# Calculated lattice parameter a, density and lattice parameter b for crystals of space group P2/m that contain silicon

For 11 crystals of space group P2/m that contain silicon, the table reports the lattice parameter a, density and lattice parameter b. These are calculated values: SevenNet was used with SevenNet-0 throughout.

| crystal | a (Å) | density (g/cm³) | b (Å) |
|---|---|---|---|
| Mg4SiSnO8 | 5.15 | 4.32 | 2.98 |
| Si3SnO8 | 4.35 | 5.02 | 2.83 |
| Hf3SiO8 | 4.67 | 8.35 | 3.13 |
| Si3Ge | 6.77 | 3.08 | 3.91 |
| ZrSi3O8 | 4.39 | 4.56 | 2.80 |
| Cu4SiSnO8 | 5.45 | 5.60 | 2.88 |
| HfTi3Be4Si4 | 6.43 | 4.98 | 3.69 |
| Cd4SiSnO8 | 5.60 | 6.96 | 3.12 |
| Hf2SiGeO8 | 4.61 | 7.55 | 3.03 |
| Si5Ge | 6.75 | 2.82 | 3.89 |
| TiSi3O8 | 4.33 | 4.15 | 2.74 |

The largest lattice parameter a in the table belongs to Si3Ge, at 6.77 Å. The smallest belongs to TiSi3O8, at 4.33 Å. As a general tendency, the lattice parameter b is larger where the lattice parameter a is larger. Cu4SiSnO8 and Hf3SiO8 go against this tendency. The lattice parameter a of Cu4SiSnO8 (5.45 Å) is larger than that of Hf3SiO8 (4.67 Å), yet its lattice parameter b (2.88 Å) is smaller than the lattice parameter b of Hf3SiO8 (3.13 Å). Averaged over the 8 crystals that contain oxygen, the lattice parameter a is 4.82 Å. For the remaining crystals the mean is 6.65 Å.